For 19 crystals of space group Pm, the mean nearest-neighbour distance and maximum zone-centre phonon frequency without LO shift were calculated in VASP at the PBE level and are listed below. No calculation is behind the mean atomic mass. It is fixed by the formula.

```
crystal      mean nearest-neighbour distance (Å)  max. phonon at Γ, no LO shift (cm⁻¹)  mean atomic mass (u)
Cu2H2SO                                   1.4867                               3607.36                 29.53
GaIn3As3N                                 2.3499                                458.28                 81.62
Al4SbAs2P                                 2.4669                                389.29                 51.31
Ge2TeS                                    2.5601                                256.82                 76.23
AlGa2BN4                                  1.7536                                903.08                 29.16
Ga3In3SbAs5                               2.5702                                225.42                 87.50
In3BN4                                    1.8752                               1003.91                 51.41
Al4Sb2AsP                                 2.4901                                393.40                 57.17
In4SbAs2P                                 2.6616                                280.57                 95.23
Al7InN8                                   1.9114                                803.71                 25.98
RbNaH2O2                                  1.5066                               3741.40                 23.75
Ga4SbAs2P                                 2.4691                                319.54                 72.68
In4SbAsP2                                 2.6305                                287.15                 89.74
Zr2NiPtSi4                                2.5261                                368.59                 68.57
Si3GeSn2N8                                1.8145                                924.33                 36.17
Si7Sn                                     2.3906                                487.02                 39.41
MgCdPb2O4                                 2.1038                                558.66                 76.89
ZrMoO5                                    1.8913                                840.45                 38.17
AlInBiAs                                  2.6355                                303.14                106.43
```

Maximum zone-centre phonon frequency without LO shift ranges from 225.42 cm⁻¹ for Ga3In3SbAs5 up to 3741.40 cm⁻¹ for RbNaH2O2. Where maximum zone-centre phonon frequency without LO shift is higher, mean nearest-neighbour distance is usually smaller. One exception: AlInBiAs has the higher maximum zone-centre phonon frequency without LO shift (303.14 cm⁻¹ against 256.82 cm⁻¹ for Ge2TeS), yet its mean nearest-neighbour distance (2.6355 Å) is larger than that of Ge2TeS (2.5601 Å).